Minimum direct gaps calculated for crystals that contain arsenic

Calculations with PBE+D3(BJ), run in VASP, gave the minimum direct gaps of 15 crystals that contain arsenic, which are listed in the table. The crystal structures had been relaxed beforehand with PBE. The mean atomic mass in the table was not a result of the calculations but followed from the formula of each crystal.

```
crystal     structure  minimum direct gap (eV)  mean atomic mass (u)
AlGa2SbAs2       Imm2                    0.167                 73.01
In5AsP4          Imm2                    0.188                 77.29
Ca4LiGaAs4         Cm                    0.239                 53.67
AlGa7As8           Cm                    0.261                 69.65
Al6Sb3AsP2         Cm                    0.366                 55.34
AlGa2As3         P3m1                    0.475                 65.20
Ga3As2P          P3m1                    0.525                 65.00
AlGa2BAs4          Pm                    0.580                 59.62
GaAlAs2           R3m                    0.641                 61.64
Al3In2As5          C2                    0.811                 68.52
Al5Sb2As2P         Cm                    1.159                 55.92
AlAs         wurtzite                    1.676                 50.95
Al2AsP           P3m1                    1.849                 39.96
Al5As2P3          R3m                    2.112                 37.77
AlAsO4         P3_121                    3.783                 27.65
```

The minimum direct gap ranged from 0.167 eV for AlGa2SbAs2 to 3.783 eV for AlAsO4, so these two crystals had the smallest and the largest minimum direct gap in the set. A higher mean atomic mass tended to go with a smaller minimum direct gap in this set.

Comparing Al3In2As5 with Ca4LiGaAs4 went against the tendency: the mean atomic mass of Al3In2As5 was higher (68.52 u against 53.67 u), yet its minimum direct gap was larger (0.811 eV against 0.239 eV). The 7 crystals that contain gallium had a mean minimum direct gap of 0.413 eV, against 1.493 eV for the remaining crystals.